Here is what I got for 12 crystals of two elements. The table lists their Young's modulus, elastic constant C33, elastic constant C11 and formation energy, all calculated with PBEsol in VASP.

```
crystal           Young's modulus (GPa)  C33 (GPa)  C11 (GPa)  formation energy (eV/atom)
AgIr3 (P4/mmm)                   353.92      360.6        557                      0.2051
Rh5Mo (P-62m)                    359.78      560.0        507                     −0.1758
OsO2 (rutile)                    258.11      690.8        333                     −0.9732
NbCu (P4/mmm)                    157.87      249.4        263                      0.0899
NbZn (P4/mmm)                    184.43      208.5        254                     −0.0861
AlNi (WC type)                   198.97      335.0        224                     −0.4755
LaSi2 (I4_1/amd)                 102.03      138.8        122                     −0.7290
ZnSe (wurtzite)                   73.75      124.3        106                     −0.6616
Mg3As2 (P-3m1)                    67.46       94.2        102                     −0.6063
LaMg7 (P4/mmm)                    58.56       50.3         77                     −0.0348
CdP2 (I4_122)                     71.38      116.9         65                     −0.1052
CsN3 (P4/mmm)                     14.76       51.7         29                     −0.2511
```

In this set, the formation energy and the elastic constant C11 don't seem to be connected in any obvious way. The formation energy ranges from −0.9732 eV/atom for OsO2 up to 0.2051 eV/atom for AgIr3.